For 16 point defects in crystals that contain aluminium, the outward shift of the neighbours, maximum shift of a host atom and maximum gap near the Fermi level were calculated with PBE in the unnamed plane-wave code and are given in the table.

```
crystal        crystal structure                                               defect  mean outward shift of neighbours (Å)  max. shift of a host atom (Å)  max. gap near the Fermi level (eV)
LaYAl2O6                    Imm2            O vacancy (site 2 of 3), cell of 59 atoms                                 0.006                          0.042                                 2.5
Sc8Al2GaInN12                P-1            N vacancy (site 6 of 6), cell of 23 atoms                                 0.062                          0.069                                 0.3
LuAl2GaO6                     R3                  Al-on-Ga antisite, cell of 40 atoms                                -0.062                          0.079                                 4.1
ZnAl6SiN8                     Pm            N vacancy (site 6 of 6), cell of 31 atoms                                -0.008                          0.079                                 2.2
Sc2AlInN4                     Cm                  Sc-on-Al antisite, cell of 32 atoms                                 0.080                          0.097                                 1.3
AlN                            –                  Al vacancy, sheet, cell of 31 atoms                                 0.105                          0.105                                 1.8
YSc3AlN5                     R3m            N vacancy (site 3 of 5), cell of 29 atoms                                 0.120                          0.147                                 0.5
Al2In2AsP3                  Amm2    In-on-Al antisite (next to 4 P), cell of 32 atoms                                 0.147                          0.157                                 1.2
Al3SbAs2                   I-4m2                  Al-on-Sb antisite, cell of 54 atoms                                -0.062                          0.175                                 0.5
InAlN2                     I-42d                  Al-on-In antisite, cell of 32 atoms                                -0.197                          0.200                                 1.4
AlGa4P5                     Imm2  P vacancy (next to 2 Al and 2 Ga), cell of 29 atoms                                -0.201                          0.229                                 0.6
ScAl2InO6                     R3           Al vacancy (site 2 of 2), cell of 39 atoms                                 0.191                          0.241                                 3.3
AlGa5In2N8                    Pm            N vacancy (site 8 of 8), cell of 31 atoms                                -0.018                          0.271                                 0.8
MnAl2O4                   spinel                         Al vacancy, cell of 55 atoms                                 0.286                          0.293                                 2.0
AlIn2N3                     P3m1            N vacancy (site 2 of 6), cell of 47 atoms                                 0.068                          0.294                                 0.4
Zn2Al3InO8                    Cm            O vacancy (site 2 of 8), cell of 27 atoms                                 0.045                          0.638                                 1.1
```

The outward shift of the neighbours ranges from -0.201 Å for the P vacancy in AlGa4P5 to 0.286 Å for the Al vacancy in MnAl2O4. Sorting by the maximum shift of a host atom does not bring the outward shift of the neighbours into any recognisable order.

Crystals that contain gallium, 4 in number, have a mean outward shift of the neighbours of -0.055 Å. For the others the mean is 0.065 Å. A similar maximum shift of a host atom does not imply a similar outward shift of the neighbours: the Al vacancy in MnAl2O4 and the N vacancy in AlIn2N3 have 0.293 Å and 0.294 Å but 0.286 Å and 0.068 Å.